The following table covers 13 point defects in crystals that contain gallium. Their distance to the site's neighbours and change in volume per atom are not measured values but results of PET-OMat-S calculations that I carried out with UPET 0.3.1.

```
crystal      crystal structure                                              defect  mean distance to neighbours (Å)  change in volume (%)
GaCuSeS             I2_12_12_1                          Zn-doped, cell of 32 atoms                            2.405                -0.211
La3Ga2In3Tl                 P3                          Ge-doped, cell of 27 atoms                            3.185                -0.105
Ga3InP4                   Amm2                          Cd-doped, cell of 32 atoms                            2.513                -0.100
YGa5Co                  P4/mmm                          Fe-doped, cell of 28 atoms                            2.471                 0.097
GaInCu2O4                P-6m2                           N-doped, cell of 48 atoms                            1.797                 0.126
GaInAs2                    R3m  14.3% Sn, +0.8% biaxial strain in the (0001) plane                            2.656                 0.255
GaInSbAs                  Pmm2   12.5% Cd, −1.5% biaxial strain in the (001) plane                            2.723                 0.291
Ga5GeSn2                  P3m1                                              20% As                            2.876                 0.568
Al2Ga3Sb5                   Cm                                            16.7% Mg                            2.796                 1.459
Ga4As3P                    R3m                          Sn-doped, cell of 32 atoms                            2.586                 1.672
GaInSbN                   P3m1                                            11.1% Sn                            2.160                 1.781
Sc2Al3GaN6                Amm2                                             16.7% C                            2.157                 1.930
GaBAs2                   P-4m2                          Si-doped, cell of 32 atoms                            2.434                 2.804
```

Across this set, the change in volume per atom gives no reliable indication of the distance to the site's neighbours. Si-doped GaBAs2 has the largest change in volume per atom in the table, at 2.804 %, while Zn-doped GaCuSeS has the smallest, at -0.211 %.